**Calculated net spin moment per atom and band gap of crystals of three elements**

Listed below are the net spin moment per atom and band gap of 7 crystals of three elements, as calculated with HSEsol in the unnamed plane-wave code. For the crystal structures, a prior relaxation with r2SCAN was used. The mean atomic mass is not a result of the calculations. It follows directly from the chemical formula.

| crystal | mean atomic mass (u) | net moment per atom (μB) | band gap (eV) |
|---|---|---|---|
| Ba6Ni5O15 (R32) | 52.2 | 0.077 | 2.399 |
| Li2CuO2 (Immm) | 21.9 | 0.200 | 2.838 |
| NaCrS2 (R-3m) | 34.8 | 0.750 | 2.273 |
| In2NiO4 (spinel) | 50.3 | 0.291 | 0.000 |
| TiFeO3 (R-3) | 30.3 | 0.800 | 1.740 |
| HfVO4 (Cmmm) | 48.9 | 0.167 | 2.368 |
| In2CuO4 (spinel) | 51.0 | 0.143 | 0.000 |

As a tendency, mean atomic mass drops as net spin moment per atom grows. Entries with a larger net spin moment per atom generally show a lower mean atomic mass. Not every pair follows this. NaCrS2 has a larger net spin moment per atom than Li2CuO2, 0.750 μB against 0.200 μB, yet its mean atomic mass is higher: 34.8 u against 21.9 u. Of all entries, TiFeO3 has the largest net spin moment per atom (0.800 μB) and Ba6Ni5O15 the smallest (0.077 μB).